The values in this table were calculated, not taken from elsewhere: layer spacing and mean nearest-neighbour distance for 10 sheets that contain antimony, from PET-OMat-S+D3(BJ) runs in UPET 0.3.1.

```
crystal                         form  layer spacing (Å)  mean nearest-neighbour distance (Å)
Bi3SbTe5Se                  2 layers              10.09                               3.0076
InSb3Te3Se3                 2 layers               9.58                               2.8561
BiSb3Te3S3                  2 layers               9.68                               2.8512
InSbTe2S                    3 layers               9.39                               2.8501
Bi2Sb2Te3S3                 2 layers               9.63                               2.8020
Sb4Te3S3                    3 layers               9.68                               2.7957
In2Sb2Te3S3                 2 layers               9.49                               2.7167
Sb2Se3                      4 layers               5.90                               2.6845
TiZnSb2                     2 layers               6.69                               2.6465
NbSbC2       turned 180°, Sb over Nb               6.06                               2.1135
```

There was a general tendency for a larger mean nearest-neighbour distance to go with a larger layer spacing. One exception was InSb3Te3Se3: its mean nearest-neighbour distance was larger than that of Sb4Te3S3 (2.8561 Å against 2.7957 Å), yet its layer spacing was smaller (9.58 Å against 9.68 Å). In terms of mean nearest-neighbour distance, Bi3SbTe5Se was at the top with 3.0076 Å and NbSbC2 at the bottom with 2.1135 Å. A close pair in mean nearest-neighbour distance was In2Sb2Te3S3 and Sb2Se3, at 2.7167 Å and 2.6845 Å. Their layer spacing was not close at all: 9.49 Å and 5.90 Å.